### Table of transverse speed of sound, Poisson's ratio and longitudinal speed of sound for crystals of four elements

Here we look at 9 crystals of four elements. The table shows their transverse speed of sound, Poisson's ratio and longitudinal speed of sound. We calculated these values with rigid-ion Morse, using LAMMPS 22 Jul 2025.

```json
[
  {"crystal": "Ba2TiSnO6", "structure": "P4/mmm", "transverse speed of sound (km/s)": 3.714, "Poisson's ratio": 0.257, "longitudinal speed of sound (km/s)": 6.49},
  {"crystal": "Sr3Zr2SnO9", "structure": "P4/mmm", "transverse speed of sound (km/s)": 4.213, "Poisson's ratio": 0.260, "longitudinal speed of sound (km/s)": 7.40},
  {"crystal": "Ba2SrZr3O9", "structure": "P4/mmm", "transverse speed of sound (km/s)": 4.169, "Poisson's ratio": 0.262, "longitudinal speed of sound (km/s)": 7.34},
  {"crystal": "BaSr2Zr3O9", "structure": "P-3m1", "transverse speed of sound (km/s)": 4.268, "Poisson's ratio": 0.264, "longitudinal speed of sound (km/s)": 7.54},
  {"crystal": "Ni4SiGeO8", "structure": "F-43m", "transverse speed of sound (km/s)": 4.181, "Poisson's ratio": 0.282, "longitudinal speed of sound (km/s)": 7.58},
  {"crystal": "Si2GeSnO8", "structure": "C2/m", "transverse speed of sound (km/s)": 4.940, "Poisson's ratio": 0.293, "longitudinal speed of sound (km/s)": 9.13},
  {"crystal": "BaMgMnO3", "structure": "Imm2", "transverse speed of sound (km/s)": 2.947, "Poisson's ratio": 0.296, "longitudinal speed of sound (km/s)": 5.47},
  {"crystal": "Mg2SiGeO6", "structure": "C2/m", "transverse speed of sound (km/s)": 3.998, "Poisson's ratio": 0.342, "longitudinal speed of sound (km/s)": 8.15},
  {"crystal": "Zn4SiSnO8", "structure": "F-43m", "transverse speed of sound (km/s)": 2.918, "Poisson's ratio": 0.349, "longitudinal speed of sound (km/s)": 6.06}
]
```

Now compare the transverse speed of sound with the longitudinal speed of sound. Crystals with a higher transverse speed of sound mostly have a higher longitudinal speed of sound as well. This is a tendency, not a strict rule. Be careful with this trend. For Sr3Zr2SnO9, the transverse speed of sound is 4.213 km/s and the longitudinal speed of sound is 7.40 km/s. For Mg2SiGeO6, the transverse speed of sound is 3.998 km/s and the longitudinal speed of sound is 8.15 km/s. Here the higher transverse speed of sound comes with a longitudinal speed of sound that is lower. Let us start with the longitudinal speed of sound. Si2GeSnO8 has the highest longitudinal speed of sound in the table, at 9.13 km/s. BaMgMnO3 has the lowest, at 5.47 km/s. Now split the table into two groups. 3 crystals contain germanium. Their mean longitudinal speed of sound is 8.29 km/s. The remaining crystals have a mean longitudinal speed of sound of 6.72 km/s.